Calculated maximum zone-centre phonon frequency without LO shift and formation energy of crystals of space group Imm2

The table below lists the maximum zone-centre phonon frequency without LO shift and formation energy of 14 crystals of space group Imm2, all calculated with PET-OMat-S in UPET 0.3.1.

```
crystal	max. phonon at Γ, no LO shift (cm⁻¹)	formation energy (eV/atom)
AlWN2	670.6	-0.39
CaSi6N8	1073.7	-1.14
Ti2TaAl8W	349.3	-0.27
Sc2GeTe2Se2	237.5	-0.97
MgSn2Pb2Se5	200.6	-0.62
Ta5NbN6	672.2	-1.18
Al2In3Sb3N2	710.7	0.07
TiWAs2	321.9	-0.42
TaNbMoC3	654.5	-0.35
Sc2GeTe3Se	225.7	-0.89
GeSb2Te2Se2	196.5	-0.09
CaZrSi2As2	324.8	-0.31
Co3NiCu	259.7	0.06
HfNbMoN3	619.7	-1.03
```

If we sort the crystals by formation energy, their maximum zone-centre phonon frequency without LO shift follows no clear pattern. The formation energy is highest for Al2In3Sb3N2, at 0.07 eV/atom, and lowest for Ta5NbN6, at −1.18 eV/atom.